In this experiment 17 crystals of three elements were calculated with r2SCAN+rVV10 in VASP 6.6.1, and their effective electron mass and volume per atom are set out below.

| crystal | structure | electron mass (mₑ) | volume per atom (Å³) |
|---|---|---|---|
| SnSb2Te4 | R-3m | 0.095 | 32.7 |
| SrMgTe2 | P4/mmm | 0.216 | 32.4 |
| SnPbCl4 | R-3m | 0.703 | 29.4 |
| Hg3SeS2 | C2 | 0.598 | 24.9 |
| MgSnS2 | P4mm | 0.385 | 24.6 |
| HfSeS | P3m1 | 0.568 | 23.7 |
| HfSiO4 | P-6m2 | 0.653 | 22.7 |
| Ga3InS4 | P3m1 | 0.557 | 22.7 |
| LiCdP | half-Heusler | 0.106 | 18.7 |
| Sn2OF2 | C2/m | 0.779 | 17.9 |
| Na3SbO4 | P-43n | 0.421 | 14.6 |
| TaCoSi | half-Heusler | 1.485 | 14.5 |
| HfGeO3 | cubic perovskite | 0.291 | 13.4 |
| Lu2MgO4 | I4/mmm | 0.500 | 11.4 |
| AlInO3 | R3m | 0.287 | 10.8 |
| TaBC2 | P6_3mc | 0.123 | 10.6 |
| ScHO2 | Cmc2_1 | 1.670 | 10.5 |

No crystal in the table exceeds ScHO2 in effective electron mass (1.670 mₑ), and none falls below SnSb2Te4 (0.095 mₑ). As far as this table goes, the effective electron mass does not follow the volume per atom in any clear way.